### The gap between filled and empty levels and substitution energy of point defects in crystals that contain oxygen

Using the unnamed code and the HSE06 method, we computed the gap between filled and empty levels and substitution energy for 7 point defects in crystals that contain oxygen, and the table gathers them in one place.

| crystal | crystal structure | defect | gap between filled and empty levels (eV) | substitution energy (eV) |
|---|---|---|---|---|
| BaWO4 | I4_1/a | Cs-doped, cell of 24 atoms | 0.48 | 6.603 |
| TiO2 | I4_1/amd | Zn-doped, cell of 30 atoms | 0.48 | 10.936 |
| Ca3GeO | Pm-3m | S-doped, cell of 40 atoms | 0.53 | 3.466 |
| Cu2O | Pn-3m | Rh-doped, cell of 24 atoms | 1.26 | 1.134 |
| SrTiO3 | I4/mcm | Ru-doped, cell of 40 atoms | 2.22 | 8.010 |
| La2O3 | P-3m1 | V-doped, cell of 45 atoms | 3.17 | 2.731 |
| ZrO2 | P2_1/c | Ce-doped, cell of 24 atoms | 4.04 | 0.386 |

Of all the crystals in the table, Zn-doped TiO2 has the highest substitution energy, at 10.936 eV, and Ce-doped ZrO2 has the lowest, at 0.386 eV. On the whole, the gap between filled and empty levels and the substitution energy move in opposite directions: where the gap between filled and empty levels is larger, the substitution energy is usually lower. One exception is Ru-doped SrTiO3. Its gap between filled and empty levels of 2.22 eV is larger than the 0.53 eV of S-doped Ca3GeO, but its substitution energy, at 8.010 eV, is higher than that of S-doped Ca3GeO, at 3.466 eV.